### Crystals that contain gallium: longitudinal speed of sound and Poisson's ratio

Values of longitudinal speed of sound and Poisson's ratio are given for 11 crystals that contain gallium. All were calculated with PBEsol in VASP.

```json
[
  {"crystal": "AlGaCu2O4 (Pnnm)", "longitudinal speed of sound (km/s)": 6.86, "Poisson's ratio": 0.321},
  {"crystal": "Mg2GaIn3O8 (R-3m)", "longitudinal speed of sound (km/s)": 6.36, "Poisson's ratio": 0.313},
  {"crystal": "MgGa3InCdO8 (R3m)", "longitudinal speed of sound (km/s)": 6.35, "Poisson's ratio": 0.332},
  {"crystal": "Ga4SbAs2P (Pmm2)", "longitudinal speed of sound (km/s)": 4.88, "Poisson's ratio": 0.244},
  {"crystal": "GaInAg2S4 (I-4)", "longitudinal speed of sound (km/s)": 4.34, "Poisson's ratio": 0.373},
  {"crystal": "Mg2GaAgSe4 (I-42m)", "longitudinal speed of sound (km/s)": 4.09, "Poisson's ratio": 0.362},
  {"crystal": "GaIn3Sb3P (Pm)", "longitudinal speed of sound (km/s)": 3.77, "Poisson's ratio": 0.301},
  {"crystal": "GaSb3P4 (Cm)", "longitudinal speed of sound (km/s)": 3.77, "Poisson's ratio": 0.206},
  {"crystal": "Ga2In2SeS3 (Pm)", "longitudinal speed of sound (km/s)": 3.66, "Poisson's ratio": 0.223},
  {"crystal": "GaInBiAs (P-4m2)", "longitudinal speed of sound (km/s)": 3.38, "Poisson's ratio": 0.315},
  {"crystal": "Ga2AsBr (Pmn2_1)", "longitudinal speed of sound (km/s)": 3.03, "Poisson's ratio": 0.349}
]
```

No clear relation between longitudinal speed of sound and Poisson's ratio is seen in this table.